For 8 crystals of space group P3m1 that contain nitrogen I calculated the lattice parameter a, formation energy and effective electron mass with r2SCAN+rVV10, running the calculations in the unnamed code. The table lists the results. The mean atomic mass follows from the chemical formula alone, so it is not a computed result.

| crystal | a (Å) | formation energy (eV/atom) | mean atomic mass (u) | electron mass (mₑ) |
|---|---|---|---|---|
| YScInN3 | 3.328 | -1.408 | 48.45 | 0.49 |
| YAlInN3 | 3.231 | -0.997 | 45.45 | 0.47 |
| AlInBN3 | 3.069 | -0.541 | 32.44 | 0.28 |
| YAlBN3 | 3.138 | -0.869 | 28.12 | 0.26 |
| HfCdN2 | 3.301 | -1.021 | 79.73 | 0.23 |
| ScInN2 | 3.727 | -1.072 | 46.95 | 0.17 |
| YGaInN3 | 3.278 | -0.684 | 52.58 | 0.17 |
| AlGa3In2N6 | 3.275 | -0.599 | 45.82 | 0.15 |

I find the largest lattice parameter a for ScInN2 (3.727 Å) and the smallest lattice parameter a for AlInBN3 (3.069 Å). The lattice parameter a and the formation energy tend to run against each other: where the lattice parameter a is larger, the formation energy is mostly lower. This does not hold for YGaInN3 and YAlInN3: YGaInN3 has the larger lattice parameter a of the two, 3.278 Å against 3.231 Å, and still the higher formation energy, -0.684 eV/atom against -0.997 eV/atom. I split the table into the 4 crystals that contain aluminium and the others. The mean lattice parameter a is 3.178 Å for the first group and 3.409 Å for the second. The lattice parameter a hardly differs between HfCdN2 and AlGa3In2N6, at 3.301 Å and 3.275 Å, yet the formation energy is -1.021 eV/atom for HfCdN2 and -0.599 eV/atom for AlGa3In2N6.